The mean nearest-neighbour distance and density given here for 13 crystals of space group I-42m are calculated values, obtained with PET-OMat-S in UPET 0.3.1. Unlike the other columns, the mean atomic mass is derived directly from the formula rather than calculated.

\begin{tabular}{lrrr}
\hline
crystal & mean nearest-neighbour distance (Å) & density (g/cm³) & mean atomic mass (u) \\
\hline
ZnCu2GeTe4 & 2.6041 & 5.75 & 97 \\
ZnCu2SiTe4 & 2.5906 & 5.57 & 91 \\
Mn2GaAgSe4 & 2.5058 & 4.89 & 75 \\
MnGa2Se4 & 2.4739 & 4.74 & 73 \\
ZnCu2GeSe4 & 2.4310 & 5.35 & 73 \\
NaHf2BiO6 & 2.1710 & 8.51 & 68 \\
GaIn3S4 & 2.5766 & 4.45 & 68 \\
MnCu2SnS4 & 2.3456 & 4.33 & 54 \\
ZnCu2GeS4 & 2.2989 & 4.29 & 49 \\
AlGaIn2N4 & 1.9960 & 5.90 & 48 \\
La2CrO6 & 2.0007 & 4.91 & 47 \\
AlGa3P4 & 2.3820 & 3.58 & 45 \\
Zr3GeO8 & 1.9615 & 5.84 & 40 \\
\hline
\end{tabular}

The largest mean nearest-neighbour distance in the table is found for ZnCu2GeTe4 (2.6041 Å), the smallest for Zr3GeO8 (1.9615 Å). As a rule, crystals whose mean atomic mass is higher also have a larger mean nearest-neighbour distance. An exception is formed by NaHf2BiO6 and AlGa3P4: NaHf2BiO6 has the higher mean atomic mass (68 u against 45 u), yet its mean nearest-neighbour distance is smaller (2.1710 Å against 2.3820 Å). A steady rise of the mean nearest-neighbour distance is found along the series ZnCu2GeS4 2.2989 Å, ZnCu2GeSe4 2.4310 Å, ZnCu2GeTe4 2.6041 Å, where only one element changes down a group.